For this part of the report, 9 crystals of space group R-3c were calculated with revTPSS in VASP 6.6.1, and their minimum direct gaps are given in the table. The crystal structures used here had been relaxed beforehand with PBEsol. The mean atomic mass followed from the formula and was therefore not one of the calculated results.

```
crystal,mean atomic mass (u),minimum direct gap (eV)
KBe2BO3F2,17.1,6.572
AlBO3,17.2,6.150
Sc2O3,27.6,4.540
Lu2O3,79.6,3.989
Ga2O3,37.5,3.064
In5Cl9,63.8,2.805
LiNbO3,29.6,2.750
Rh2O3,50.8,1.062
YAlSe3,70.6,0.861
```

KBe2BO3F2 came out with the largest minimum direct gap, 6.572 eV, and YAlSe3 with the smallest minimum direct gap, 0.861 eV. When the crystals were compared, those with a larger minimum direct gap mostly had a lower mean atomic mass. This did not hold for Lu2O3 and LiNbO3. The minimum direct gap of Lu2O3 was larger, 3.989 eV against 2.750 eV, yet its mean atomic mass was higher, 79.6 u against 29.6 u.